For 17 crystals of three elements, the density of states near the Fermi level, density and volume per atom were computed at the r2SCAN level with the unnamed plane-wave code. The table gives the results.

```
crystal           DOS within 0.2 eV of the Fermi level (states/eV per atom)  density (g/cm³)  volume per atom (Å³)
TaNbW2 (F-43m)                                                         0.69             15.9                16.756
HfWC (P3m1)                                                            0.24             14.8                13.997
PdW2B2 (Immm)                                                          0.29             14.6                11.309
TaCu2W (Heusler)                                                       1.08             14.3                14.236
HfTaC (R3m)                                                            0.58             13.7                15.000
Ta2VN3 (Amm2)                                                          0.07             12.5                10.085
Ta3Nb2N5 (Amm2)                                                        0.04             12.3                10.809
WGeSn (C2/m)                                                           0.25             12.0                17.295
CoRuMo2 (P4/mmm)                                                       0.89             10.7                13.646
Zr3HfN4 (P-6m2)                                                        0.27              8.8                11.945
NbWO4 (Cmmm)                                                           0.48              8.3                11.399
ZnNiSe2 (R-3m)                                                         0.66              6.9                16.933
BeCu3Te4 (P-43m)                                                       0.58              6.1                24.296
In5Sb4As (R3m)                                                         0.04              5.6                33.862
Sc2GaCu (P4/mmm)                                                       0.72              5.2                17.908
Sc2GeSe (R-3m)                                                         0.16              4.8                20.902
LiSnP (P4/nmm)                                                         0.43              3.9                22.229
```

Knowing the density of states near the Fermi level of a crystal here says little about its volume per atom. The 3 crystals that contain copper have a mean density of states near the Fermi level of 0.79 states/eV per atom, the others one of 0.36 states/eV per atom.